Properties of crystals that contain indium: density, minimum direct gap and volume per atom

Listed here are 11 crystals that contain indium with their density, minimum direct gap and volume per atom. The values were calculated with r2SCAN+D3(BJ), using VASP.

| crystal | density (g/cm³) | minimum direct gap (eV) | volume per atom (Å³) |
|---|---|---|---|
| Al5InP6 (C222) | 2.873 | 1.96 | 20.982 |
| AlIn3P4 (R3m) | 4.280 | 1.58 | 24.022 |
| InBr3 (C2/m) | 4.703 | 3.16 | 31.292 |
| MgAlInO4 (R3m) | 4.947 | 3.59 | 11.034 |
| AlIn4As3P2 (R3m) | 4.968 | 0.76 | 25.838 |
| AlGa2InAs4 (R3m) | 5.062 | 0.76 | 23.823 |
| ScInTe3 (P3m1) | 5.193 | 0.82 | 34.697 |
| AlIn3As4 (R3m) | 5.230 | 0.59 | 26.634 |
| GaInAs2 (R3m) | 5.496 | 0.17 | 25.256 |
| GaIn3Te4 (P3m1) | 5.570 | 0.57 | 34.455 |
| AlIn3N4 (R3m) | 6.260 | 0.47 | 14.174 |

The minimum direct gap is largest for MgAlInO4 and smallest for GaInAs2, the two values being 3.59 eV and 0.17 eV. There is a general tendency for the minimum direct gap to be smaller in crystals with a higher density.

The tendency does not hold for MgAlInO4 and Al5InP6. With a density of 4.947 g/cm³, MgAlInO4 exceeds Al5InP6 (2.873 g/cm³), while its minimum direct gap of 3.59 eV is larger than the 1.96 eV of Al5InP6. Descending a group in one element gives the series AlIn3N4 0.47 eV, AlIn3P4 1.58 eV, AlIn3As4 0.59 eV, yet the minimum direct gap follows no single direction.